Calculations with PET-OMat-S in UPET give the elastic constant C13, elastic constant C11 and density listed below for 14 crystals of space group P6_3/mcm.

| crystal | C13 (GPa) | C11 (GPa) | density (g/cm³) |
|---|---|---|---|
| Ta5P6 | 75 | 178 | 9.821 |
| Hf3Ti2Ge3 | 49 | 251 | 9.924 |
| Zr3W2Si3 | 65 | 306 | 8.806 |
| Mn5Ga3 | 12 | 160 | 7.166 |
| Mn5Sn3 | 28 | 108 | 7.619 |
| Zr5Sn3 | 40 | 179 | 7.370 |
| Zr3Ti2Ge3 | 42 | 242 | 6.674 |
| Th5Sn3 | 29 | 122 | 10.066 |
| Nb5P6 | 92 | 172 | 5.703 |
| Lu5Sn3 | 34 | 146 | 9.628 |
| Ti2V3Ge3 | 54 | 270 | 6.441 |
| Hf3Ga3Mo2 | 62 | 244 | 11.006 |
| Ta5C6 | 167 | 471 | 12.323 |
| La5Sn3 | 28 | 84 | 6.355 |

Crystals with a higher elastic constant C13 tend to have a higher elastic constant C11 as well. An exception is found in Nb5P6 and Hf3Ti2Ge3: although the elastic constant C13 of Nb5P6 is higher (92 GPa against 49 GPa), its elastic constant C11 is lower than that of Hf3Ti2Ge3 (172 GPa against 251 GPa).